### Table of distance to the site's neighbours and change in volume per atom for point defects in crystals that contain sulfur

The following table gathers 9 point defects in crystals that contain sulfur, together with their distance to the site's neighbours and change in volume per atom as calculated at the PBEsol level in the unnamed code.

| crystal | crystal structure | defect | mean distance to neighbours (Å) | change in volume (%) |
|---|---|---|---|---|
| MgZn2CdS4 | P3m1 | Ga-doped, cell of 32 atoms | 2.400 | −0.34 |
| ZnAg2SiS4 | Pc | Hg-doped, cell of 32 atoms | 2.519 | 1.77 |
| ZnCu2SiS4 | Pmn2_1 | As-doped, cell of 32 atoms | 2.333 | 1.09 |
| ZnCu2GeS4 | Pmn2_1 | In-doped, cell of 32 atoms | 2.446 | 1.67 |
| Cd6Se5S | R3 | In-doped, cell of 24 atoms | 2.652 | 1.52 |
| Ag2HgSiSe2S2 | C2 | As-doped, cell of 32 atoms | 2.353 | −0.44 |
| AgSbS | Pnma | N-doped, cell of 24 atoms | 2.129 | −3.83 |
| CuInS2 | I-42d | 10% Cd | 2.517 | 2.59 |
| Cu2ZnSnS4 | I-4 | Si-doped, cell of 40 atoms | 2.175 | −1.97 |

The change in volume per atom ranges from −3.83 % for N-doped AgSbS up to 2.59 % for CuInS2 with 10% Cd. Crystals with a larger change in volume per atom tend to have a larger distance to the site's neighbours as well. Contrary to this tendency, CuInS2 with 10% Cd has a larger change in volume per atom than In-doped Cd6Se5S (2.59 % against 1.52 %), while its distance to the site's neighbours is smaller (2.517 Å against 2.652 Å).